**Minimum direct gap, electron affinity, mean nearest-neighbour distance and ionisation energy of single layers**

Listed below are the minimum direct gap, electron affinity, mean nearest-neighbour distance and ionisation energy of 13 single layers. All values were obtained from PBE+rVV10L calculations in VASP.

| crystal | minimum direct gap (eV) | electron affinity (eV) | mean nearest-neighbour distance (Å) | ionisation energy (eV) |
|---|---|---|---|---|
| TiS2 | 1.026 | 6.1 | 2.44 | 6.78 |
| ZrTiSnS6 | 0.888 | 5.9 | 2.48 | 6.41 |
| TiSe2 | 0.853 | 5.6 | 2.58 | 6.13 |
| ZrTiPtS6 | 1.175 | 5.2 | 2.44 | 6.10 |
| ZrSe2 | 1.100 | 5.2 | 2.70 | 5.59 |
| InS | 1.894 | 4.6 | 2.54 | 6.41 |
| Bi2Te3 | 1.261 | 4.4 | 3.11 | 5.43 |
| BiSbTe3 | 1.035 | 4.4 | 3.07 | 5.18 |
| MoS2 | 1.738 | 4.2 | 2.41 | 5.95 |
| MoSe2 | 1.504 | 3.8 | 2.54 | 5.34 |
| WTe2 | 1.133 | 3.6 | 2.73 | 4.73 |
| WSe2 | 1.611 | 3.5 | 2.54 | 5.13 |
| Sn2SeS | 1.021 | 3.5 | 2.68 | 4.36 |

With 6.78 eV, the ionisation energy of TiS2 is the highest in the set. With 4.36 eV, that of Sn2SeS is the lowest. Crystals with a larger electron affinity tend to have a higher ionisation energy, although not without exception.

Although the electron affinity of TiSe2 (5.6 eV) is larger than that of InS (4.6 eV), the ionisation energy of TiSe2 (6.13 eV) is lower than that of InS (6.41 eV). Grouping the table by whether the crystals contain titanium gives a mean ionisation energy of 6.36 eV for those 4 crystals and 5.35 eV for the others.